For 10 crystals of space group R-3m, the Debye temperature and mean nearest-neighbour distance were calculated with PBE, using the unnamed plane-wave code, and are listed in the table.

| crystal | elastic Debye temperature (K) | mean nearest-neighbour distance (Å) |
|---|---|---|
| NaBiTe2 | 164 | 3.20 |
| Pb2SeS | 209 | 3.04 |
| Sn2Se3S | 218 | 2.69 |
| AlRh | 409 | 2.59 |
| LuYSe2F2 | 272 | 2.58 |
| NbSn3S8 | 254 | 2.55 |
| Zr3Hf2N5 | 573 | 2.28 |
| Sc3GaN4 | 715 | 2.22 |
| GaInN2 | 404 | 2.21 |
| TaV2B6 | 871 | 1.94 |

- In most cases, a crystal whose Debye temperature is higher has a smaller mean nearest-neighbour distance.
- One exception is AlRh. Its Debye temperature of 409 K is higher than the 254 K of NbSn3S8, but its mean nearest-neighbour distance, 2.59 Å, is larger than that of NbSn3S8, 2.55 Å.
- At 3.20 Å, the mean nearest-neighbour distance of NaBiTe2 is the largest in the set. At the other end is TaV2B6, with 1.94 Å.